### Table of density, elastic constant C12 and elastic constant C44 for crystals of space group Pm-3m

Calculated density, elastic constant C12 and elastic constant C44 are given here for 8 crystals of space group Pm-3m. The method is WC, and the program is SIESTA.

| crystal | density (g/cm³) | C12 (GPa) | C44 (GPa) |
|---|---|---|---|
| Na3SI | 2.566 | 6.8 | 8.71 |
| Sn | 6.941 | 19.6 | 3.13 |
| Ca3AsN | 3.322 | 21.2 | 51.63 |
| Ca3SbN | 3.819 | 26.5 | 54.73 |
| Ge | 6.158 | 29.8 | 9.32 |
| As | 6.118 | 31.6 | 25.26 |
| YIn3N4 | 7.600 | 102.9 | 112.52 |
| Sc3TiN4 | 4.649 | 107.6 | 182.21 |

Where the elastic constant C12 is higher, the elastic constant C44 is usually higher too. Compare Ge with Ca3AsN. The elastic constant C12 of Ge is higher: 29.8 GPa against 21.2 GPa. The elastic constant C44 of Ge is lower: 9.32 GPa against 51.63 GPa. The elastic constant C44 ranges from 3.13 GPa for Sn to 182.21 GPa for Sc3TiN4. The 4 crystals that contain nitrogen have a mean elastic constant C44 of 100.27 GPa. For the others the mean is 11.61 GPa.